We start from 13 point defects in crystals that contain cobalt. For each of them the table gives the density of states near the Fermi level and maximum atomic spin moment, calculated at the PBEsol level with GPAW 26.7.0.

| crystal | crystal structure | defect | DOS within 0.4 eV of the Fermi level (states/eV per atom) | max. spin moment of an atom (μB) |
|---|---|---|---|---|
| Co4SiGe | Pmc2_1 | Co-on-Si antisite, cell of 24 atoms | 1.016 | 1.755 |
| Co2NiPt | P4/mmm | C interstitial, cell of 33 atoms | 1.147 | 1.777 |
| Al4Co2NiIr | Pmmm | 12.5% Cu | 0.431 | 0.359 |
| Fe6Co5Ni | Pmmm | 16.7% Cu | 0.771 | 2.733 |
| Co3Sn2S2 | R-3m | Bi-doped, cell of 28 atoms | 0.566 | 0.316 |
| FeCo3 | Cu3Au type | Fe-on-Co antisite, cell of 32 atoms | 1.211 | 2.491 |
| CoNiPt2 | Pmmm | 25% Al | 1.153 | 1.921 |
| Co | hcp | 2.78% Pt | 0.955 | 1.679 |
| CoSi | CsCl type | 12.5% Pt | 0.753 | 0.424 |
| MnCo4Ni3 | P-4m2 | 12.5% Fe | 1.158 | 2.803 |
| AlCoNiRu | F-43m | Al-on-Ni antisite, cell of 32 atoms | 1.118 | 0.971 |
| Co2B | I4/mcm | 25% Pd | 1.051 | 0.964 |
| ZrVCoSi2 | I-4m2 | 10% Ge | 0.851 | 0.853 |

Crystals with a higher density of states near the Fermi level mostly have a larger maximum atomic spin moment as well, although this is a tendency rather than a strict rule. A counterexample is found in the Al-on-Ni antisite in AlCoNiRu and Fe6Co5Ni with 16.7% Cu: 1.118 states/eV per atom against 0.771 states/eV per atom in density of states near the Fermi level, so the Al-on-Ni antisite in AlCoNiRu has the higher density of states near the Fermi level, but 0.971 μB against 2.733 μB in maximum atomic spin moment, so its maximum atomic spin moment is smaller. Compare the C interstitial in Co2NiPt and MnCo4Ni3 with 12.5% Fe. The density of states near the Fermi level hardly differs (1.147 states/eV per atom against 1.158 states/eV per atom), while the maximum atomic spin moment differs clearly (1.777 μB against 2.803 μB).